Below are minimum direct gap and effective electron mass for 8 crystals that contain phosphorus. All numbers come from our own r2SCAN+rVV10 calculations in VASP 6.6.1.

```
crystal	minimum direct gap (eV)	electron mass (mₑ)
LiYPCl (R3m)	2.63	0.8
SnPS3 (Pc)	2.28	0.7
SiPS3 (Pc)	1.88	0.7
GePS3 (Pc)	2.41	0.7
SnPBr (P3m1)	1.34	0.4
PbPTe3 (R-3)	1.24	0.4
GaBP2 (P-6m2)	0.90	0.4
Mg2PBr (R3m)	0.77	0.2
```

For the minimum direct gap, LiYPCl leads the table with 2.63 eV, and Mg2PBr comes last with 0.77 eV. The effective electron mass and the minimum direct gap tend to rise together here: a larger effective electron mass usually comes with a larger minimum direct gap. The 3 crystals that contain sulfur have a mean minimum direct gap of 2.19 eV. The others average 1.38 eV. We follow one element down its group while the rest stays fixed: SiPS3 1.88 eV, GePS3 2.41 eV, SnPS3 2.28 eV. The minimum direct gap shows no steady trend.